Below, the band gap and effective electron mass of 14 crystals that contain zinc are shown. These values were obtained from PBE calculations in VASP. The mean atomic mass is fixed by the formula. It is not obtained from the calculations.

```
crystal	band gap (eV)	electron mass (mₑ)	mean atomic mass (u)
Zn3CdF8 (Pm-3m)	2.99	0.375	38
MgZnSiGeN4 (P1)	2.79	0.269	31
SrYTaZnO6 (F-43m)	2.51	0.776	52
Ca3ZnO4 (P-43m)	2.45	0.376	31
Mg3ZnCdO5 (P2/m)	2.01	0.261	33
MgZn2CdS4 (P-42m)	1.97	0.184	49
ZnIn2S4 (I-4)	1.57	0.197	60
Zn2AlGa2InO8 (Cm)	1.47	0.218	39
Mg3Zn2CdO6 (Cm)	1.37	0.253	34
CdZnS2 (Ima2)	1.34	0.142	60
Zn3CdHgPbSe6 (Cm)	1.03	0.291	99
CaZnCd2O4 (P-42m)	0.88	0.220	49
CaZn2N2 (P-3m1)	0.63	0.104	40
MgZn2Cd3Hg2Te8 (C2)	0.48	0.046	120
```

A tendency is seen between band gap and effective electron mass. Where the band gap is larger, the effective electron mass is mostly larger too. MgZn2CdS4 is an exception. Its band gap is larger than that of Zn3CdHgPbSe6 (1.97 eV against 1.03 eV). Yet its effective electron mass, 0.184 mₑ, is smaller than that of Zn3CdHgPbSe6, 0.291 mₑ. The effective electron mass ranges from 0.046 mₑ for MgZn2Cd3Hg2Te8 to 0.776 mₑ for SrYTaZnO6.